This table holds the Fermi velocity and volume per atom of 9 crystals that contain carbon, calculated with r2SCAN+D3(BJ)-ATM in the unnamed code.

```
crystal            mean Fermi velocity (×10⁵ m/s)  volume per atom (Å³)
TaC (rock salt)                              10.0                 11.05
TaC (zinc blende)                             7.6                 13.85
TaC (P6_3/mmc)                                6.4                 12.96
Ti2CN (R-3m)                                  6.2                  9.72
Ta2CN (P3m1)                                  3.7                 13.40
HfWCN (P3m1)                                  3.6                 11.12
HfMoCN (P3m1)                                 3.6                 11.09
HfTiCN (P3m1)                                 3.6                 11.30
ZrTaCN (P3m1)                                 2.9                 11.85
```

I get the highest Fermi velocity for TaC (rock salt), at 10.0 ×10⁵ m/s, and the lowest Fermi velocity for ZrTaCN, at 2.9 ×10⁵ m/s. Set side by side, the Fermi velocities and volumes per atom of these crystals show no clear pattern. The 6 crystals that contain nitrogen have a mean Fermi velocity of 3.9 ×10⁵ m/s, the others one of 8.0 ×10⁵ m/s.